## Results for crystals that contain tellurium: volume per atom and density

The table lists the volume per atom and density of 21 crystals that contain tellurium, calculated with Stillinger-Weber in LAMMPS 22 Jul 2025. Mean atomic masses follow from the composition and are not outputs of the calculations.

| crystal | structure | volume per atom (Å³) | mean atomic mass (u) | density (g/cm³) |
|---|---|---|---|---|
| Zn6TeSeS4 | P3m1 | 22.0 | 60.59 | 4.568 |
| Zn8Te4SeS3 | I-4m2 | 24.6 | 75.54 | 5.106 |
| Zn4Te2SeS | Cm | 24.9 | 78.47 | 5.242 |
| Zn2Hg2TeSe2S | R3m | 25.8 | 106.19 | 6.837 |
| Zn8Cd2Te5Se4S | Pm | 26.2 | 86.69 | 5.500 |
| Cd5TeS4 | I-4m2 | 26.5 | 81.79 | 5.132 |
| Zn2CdTe2Se | P3m1 | 28.0 | 96.22 | 5.698 |
| ZnCd2Te2S | Cm | 28.8 | 96.24 | 5.553 |
| Cd3HgTeSe3 | P3m1 | 29.1 | 112.79 | 6.433 |
| Cd5HgTe3S3 | P3m1 | 29.1 | 103.47 | 5.899 |
| CdHgTeSe | P222_1 | 30.8 | 129.89 | 7.007 |
| Cd3HgTe3S | Pm | 31.5 | 119.08 | 6.287 |
| Hg5Te4S | Imm2 | 31.7 | 154.54 | 8.090 |
| Cd3Te2Se | Cm | 31.8 | 111.90 | 5.848 |
| Cd3Hg2Te4S | Cm | 31.8 | 128.09 | 6.682 |
| Cd4Te3Se | P-4m2 | 32.3 | 113.93 | 5.850 |
| ZnCd3Te4 | Amm2 | 32.5 | 114.13 | 5.832 |
| Cd3Hg2Te4Se | I-4m2 | 32.5 | 132.78 | 6.775 |
| Cd2Hg5Te7 | R3m | 33.8 | 151.50 | 7.447 |
| Cd2HgTe3 | Cmc2_1 | 33.9 | 134.70 | 6.601 |
| Cd3HgTe4 | Cm | 33.9 | 131.03 | 6.416 |

For the 16 crystals that contain cadmium, the volume per atom averages 30.8 Å³, compared with 25.8 Å³ for the rest. In most cases, the volume per atom is larger where the mean atomic mass is higher. Hg5Te4S departs from this trend: its mean atomic mass of 154.54 u exceeds the 114.13 u of ZnCd3Te4, yet its volume per atom of 31.7 Å³ is smaller than the 32.5 Å³ of ZnCd3Te4.